### Crystals that contain selenium: formation energies

For 10 crystals that contain selenium, the formation energies were calculated with PBEsol. The calculations were done in VASP 6.6.1. The table shows the results. The mean atomic mass column was not calculated. It comes from the formula of each crystal.

| crystal | structure | mean atomic mass (u) | formation energy (eV/atom) |
|---|---|---|---|
| Hg6Te5Se | Cm | 160.0 | -0.15 |
| SnPb5Se2S4 | Cmmm | 120.1 | -0.52 |
| Sn3PbSe8 | Cmmm | 99.6 | -0.07 |
| Be2Hg3Se4S | I-4m2 | 96.8 | -0.38 |
| Ga3SbTe3Se3 | Cm | 95.1 | -0.27 |
| InGe2Sb3Se8 | C222 | 89.8 | -0.20 |
| AlGa3Ag4Se8 | C2 | 81.2 | -0.45 |
| Cu2GeSe3 | Cm | 72.8 | -0.18 |
| Al3GaTe2Se2 | C2 | 70.5 | -0.23 |
| Ge6TeSe2S3 | P2/m | 68.1 | -0.19 |

In this table, the formation energy and the mean atomic mass are not clearly related. The highest formation energy in the table belongs to Sn3PbSe8 (-0.07 eV/atom). The lowest formation energy belongs to SnPb5Se2S4 (-0.52 eV/atom). The 3 crystals that contain sulfur have a mean formation energy of -0.36 eV/atom. The other crystals have a mean formation energy of -0.22 eV/atom.